# Effective electron mass, effective hole mass and minimum direct gap computed for crystals that contain sulfur

The table below lists the effective electron mass, effective hole mass and minimum direct gap of 7 crystals that contain sulfur, all calculated with SCAN in GPAW 26.7.0. Each structure was first relaxed with PBE, and these calculations started from the result.

<table>
<tr><th>crystal</th><th>structure</th><th>electron mass (mₑ)</th><th>hole mass (mₑ)</th><th>minimum direct gap (eV)</th></tr>
<tr><td>AgHgAsS3</td><td>Cc</td><td>0.538</td><td>1.158</td><td>1.49</td></tr>
<tr><td>Na2LiS3</td><td>Amm2</td><td>0.356</td><td>0.926</td><td>1.98</td></tr>
<tr><td>GaIn3S6</td><td>R3</td><td>0.081</td><td>0.702</td><td>0.81</td></tr>
<tr><td>Al3GaS6</td><td>R3</td><td>0.715</td><td>0.668</td><td>2.49</td></tr>
<tr><td>BeCd3Se2S2</td><td>P3m1</td><td>0.156</td><td>0.451</td><td>1.38</td></tr>
<tr><td>ZnS</td><td>zinc blende</td><td>0.188</td><td>0.391</td><td>2.50</td></tr>
<tr><td>MgHg3S4</td><td>Amm2</td><td>0.060</td><td>0.156</td><td>0.41</td></tr>
</table>

On the whole, crystals with a larger effective electron mass also tend to have a larger minimum direct gap, although the trend is not without exceptions. AgHgAsS3 and ZnS go against this tendency: with an effective electron mass of 0.538 mₑ, AgHgAsS3 exceeds ZnS (0.188 mₑ) in this respect, yet its minimum direct gap, 1.49 eV, is smaller than that of ZnS, 2.50 eV. At one end of the range sits ZnS, whose minimum direct gap is 2.50 eV, and at the other end sits MgHg3S4, with 0.41 eV.